**Crystals of two elements: product of resistivity and mean free path, volume per atom and Drude plasma energy**

I calculated the product of resistivity and mean free path, volume per atom and Drude plasma energy of 11 crystals of two elements with PBEsol, using VASP, and collected the results in the following table.

```
crystal  structure  resistivity × mean free path (×10⁻¹⁶ Ω m²)  volume per atom (Å³)  Drude plasma energy (eV)
CrFe     CsCl type                                        4.90                 10.82                      5.83
FeRu          C2/m                                        4.73                 11.68                      7.11
NiPt2     fluorite                                        8.17                 15.25                      4.25
CoRu2    CdI2 type                                        4.22                 12.45                      7.94
AlAu5        P-62m                                       10.18                 16.60                      7.45
SrTl     CsCl type                                       13.78                 32.58                      5.46
RhIr          Pmmm                                        3.97                 13.79                      9.11
ZnAg3         Imm2                                       10.34                 15.96                      7.72
CuRh3        P-6m2                                        5.25                 13.14                      6.25
FeNi        P4/mmm                                        6.93                 10.75                      6.40
Ti2S     CdI2 type                                       28.08                 15.68                      2.22
```

The volume per atom ranged from 10.75 Å³ for FeNi to 32.58 Å³ for SrTl. Crystals with a larger product of resistivity and mean free path tended to have a larger volume per atom as well.

An exception to this was FeNi: its product of resistivity and mean free path (6.93 ×10⁻¹⁶ Ω m²) was larger than that of RhIr (3.97 ×10⁻¹⁶ Ω m²), but its volume per atom (10.75 Å³) was smaller than that of RhIr (13.79 Å³). The mean volume per atom was 11.08 Å³ for the 3 crystals that contain iron and 16.93 Å³ for the remaining ones.